The table lists formation energy, mean nearest-neighbour distance, density and maximum zone-centre phonon frequency without LO shift for 10 crystals that contain selenium. All values were calculated with LDA in SIESTA.

```
crystal     structure  formation energy (eV/atom)  mean nearest-neighbour distance (Å)  density (g/cm³)  max. phonon at Γ, no LO shift (cm⁻¹)
MgSnSeC           R3m                      0.4316                                2.248             4.53                                648.57
HfPtSe3S           Pm                     -0.8750                                2.486             8.53                                388.17
TiNb2Se6          R-3                     -0.9819                                2.555             6.35                                313.90
Sc2Te2Se         R-3m                     -1.4125                                2.791             5.57                                250.50
Zn3Te2Se         Imm2                     -0.3222                                2.506             5.65                                230.48
MnHgTeSe         P3m1                      0.0804                                2.584             6.92                                207.76
Cu2TeSe         P-6m2                      0.0561                                2.570             7.72                                197.91
SnSe             Cmcm                     -0.4747                                2.743             6.44                                167.93
GeSn2Te2Se      P-3m1                     -0.3000                                2.974             6.48                                164.09
CdPbTeSe          R3m                     -0.4091                                2.925             8.07                                138.43
```

The largest mean nearest-neighbour distance in the table belongs to GeSn2Te2Se. The smallest belongs to MgSnSeC. Sort the crystals by maximum zone-centre phonon frequency without LO shift. The mean nearest-neighbour distance then mostly falls along the list. So a higher maximum zone-centre phonon frequency without LO shift tends to go with a smaller mean nearest-neighbour distance. Sc2Te2Se and Cu2TeSe are one exception. The maximum zone-centre phonon frequency without LO shift of Sc2Te2Se is higher (250.50 cm⁻¹ against 197.91 cm⁻¹). But its mean nearest-neighbour distance is larger (2.791 Å against 2.570 Å).

Not all of these crystals need to exist in practice. Calculations like these do not settle that, and some are only on paper.